Below are the density and maximum atomic spin moment of 13 crystals of space group P-6m2 that contain tin. They come from PBE calculations in VASP.

| crystal | density (g/cm³) | max. spin moment of an atom (μB) |
|---|---|---|
| YRu3SiSn | 8.245 | 0.20 |
| Mn6InSn | 8.357 | 1.81 |
| Mn6GaSn | 8.258 | 1.85 |
| Mn6AlSn | 7.514 | 1.92 |
| YMn6Si3Ge2Sn | 6.751 | 2.05 |
| YMn6SiGe2Sn3 | 7.630 | 2.17 |
| YMn6Ge4Sn2 | 7.687 | 2.19 |
| GaFe6Sn | 8.372 | 2.25 |
| Fe3Mo3Sn2 | 9.007 | 2.36 |
| Fe7Sn4 | 8.364 | 2.51 |
| Mn3Cu3Sn2 | 8.391 | 2.65 |
| Sc3Mn3Sn2 | 5.816 | 3.31 |
| Zr3Mn3Sn2 | 7.229 | 3.33 |

In this table, maximum atomic spin moment and density show no clear relation. In the series Mn6AlSn 7.514 g/cm³, Mn6GaSn 8.258 g/cm³, Mn6InSn 8.357 g/cm³, one element moves down its group. The density rises at each step. With similar maximum atomic spin moments of 3.31 μB and 3.33 μB, Sc3Mn3Sn2 and Zr3Mn3Sn2 still differ in density, at 5.816 g/cm³ and 7.229 g/cm³.